**A survey of ionisation energy and band gap in films that contain potassium**

For 8 films that contain potassium, we collect here the ionisation energy and band gap as calculated with PBE using Quantum ESPRESSO 7.5.

| crystal | crystal structure | film | ionisation energy (eV) | band gap (eV) |
|---|---|---|---|---|
| KClO3(100) | Pnma | 6.9 Å | 6.6 | 5.52 |
| K3BrCl2(11-20) | P-6m2 | 4.5 Å | 6.4 | 4.57 |
| K2NaCl3(11-20) | P-3m1 | 4.3 Å | 6.1 | 4.53 |
| CsK3Cl4(11-20) | R-3m | 4.6 Å | 5.9 | 4.52 |
| KCl(110) | CsCl type | 8.1 Å | 5.5 | 4.13 |
| KBiS2(11-20) | R-3m | 8.3 Å | 4.5 | 2.07 |
| KNa2AuO2(001) | Pnnm | 4.0 Å | 2.2 | 1.29 |
| KScTeS(11-20) | R3m | 6.1 Å | 4.3 | 1.11 |

At one end of the range sits KClO3(100), with an ionisation energy of 6.6 eV. At the other end is KNa2AuO2(001), with 2.2 eV. The ionisation energy and the band gap tend to rise together, with a higher ionisation energy generally accompanied by a larger band gap. Still, there are departures from the trend, such as KScTeS(11-20) and KNa2AuO2(001). Here KScTeS(11-20) has the higher ionisation energy, at 4.3 eV against 2.2 eV, while its band gap is smaller, at 1.11 eV against 1.29 eV. Splitting the table helps here: the 5 crystals that contain chlorine average 6.1 eV in ionisation energy, the remaining ones 3.7 eV.